**Defect formation energy, maximum shift of a host atom and outward shift of the neighbours calculated for point defects in crystals that contain magnesium**

We consider 8 point defects in crystals that contain magnesium. Their defect formation energy, maximum shift of a host atom and outward shift of the neighbours were calculated at the MACE-MPA-0 level with MACE and are listed in the table.

<table>
<tr><th>crystal</th><th>crystal structure</th><th>defect</th><th>defect formation energy (eV)</th><th>max. shift of a host atom (Å)</th><th>mean outward shift of neighbours (Å)</th></tr>
<tr><td>Mg6SbAs3</td><td>Cm</td><td>Mg vacancy (site 6 of 6), cell of 29 atoms</td><td>1.5</td><td>0.73</td><td>0.07</td></tr>
<tr><td>Mg2SiSnN4</td><td>I-4</td><td>Mg vacancy (site 2 of 2), cell of 31 atoms</td><td>5.9</td><td>0.13</td><td>0.08</td></tr>
<tr><td>Li11Mg</td><td>P-6m2</td><td>Li vacancy (site 2 of 6), cell of 47 atoms</td><td>0.6</td><td>0.90</td><td>0.01</td></tr>
<tr><td>MgPd3</td><td>I4/mmm</td><td>Pd vacancy (site 2 of 3), cell of 31 atoms</td><td>1.3</td><td>0.06</td><td>−0.03</td></tr>
<tr><td>MgGa2O4</td><td>spinel</td><td>Mg-on-Ga antisite, cell of 28 atoms</td><td>−0.4</td><td>0.09</td><td>0.07</td></tr>
<tr><td>MgZnAl4O8</td><td>F-43m</td><td>Zn-on-Al antisite, cell of 28 atoms</td><td>5.6</td><td>0.17</td><td>0.13</td></tr>
<tr><td>MgO</td><td>I4/mmm</td><td>Mg vacancy, −1.2% biaxial strain in the (001) plane, cell of 31 atoms</td><td>6.9</td><td>0.12</td><td>0.10</td></tr>
<tr><td>MgZnAg6</td><td>P4/mmm</td><td>Zn-on-Mg antisite, cell of 32 atoms</td><td>0.5</td><td>0.03</td><td>−0.02</td></tr>
</table>

Crystals with a larger outward shift of the neighbours tend to have a higher defect formation energy as well, although the trend is not strict. The Mg-on-Ga antisite in MgGa2O4 runs against this trend. Its outward shift of the neighbours is larger than that of the Pd vacancy in MgPd3 (0.07 Å against −0.03 Å), yet its defect formation energy is lower (−0.4 eV against 1.3 eV).

The defects are neutral, and their energies are given for atoms exchanged with the pure elements.